This table holds calculated Debye temperature and Young's modulus for 15 crystals that contain chlorine. The method was LDA, and the program was Quantum ESPRESSO.

```
crystal                     elastic Debye temperature (K)  Young's modulus (GPa)
CsK3Cl4 (Im-3m)                                       248                  38.87
CsCl (CsCl type)                                      187                  35.79
CaTlCl3 (cubic perovskite)                            200                  36.85
KCl (CsCl type)                                       290                  41.72
HfBN2Cl (I-4m2)                                       325                  93.24
CaCl2 (fluorite)                                      300                  46.61
SrCl2 (fluorite)                                      252                  44.69
Ca2PCl (R-3m)                                         374                  67.98
BaCl2 (fluorite)                                      205                  37.30
LiCl (rock salt)                                      460                  67.65
RbCaCl3 (cubic perovskite)                            259                  39.74
Cs3KCl4 (Im-3m)                                       202                  36.31
CsCaCl3 (cubic perovskite)                            249                  43.58
AgCl (rock salt)                                      151                  25.46
NaAgCl2 (P4/mmm)                                      232                  40.70
```

Debye temperature and Young's modulus tend to rise together in this table. The tendency fails for KCl and SrCl2: Debye temperature 290 K against 252 K, Young's modulus 41.72 GPa against 44.69 GPa. The crystal with the higher Debye temperature, KCl, has the lower Young's modulus. Young's modulus values of 67.65 GPa for LiCl and 93.24 GPa for HfBN2Cl give another exception: the Young's modulus of LiCl is lower, although its Debye temperature is higher (460 K against 325 K). The Debye temperature falls at every step of CaCl2 300 K, SrCl2 252 K, BaCl2 205 K, where a single element is replaced by the next one down its group.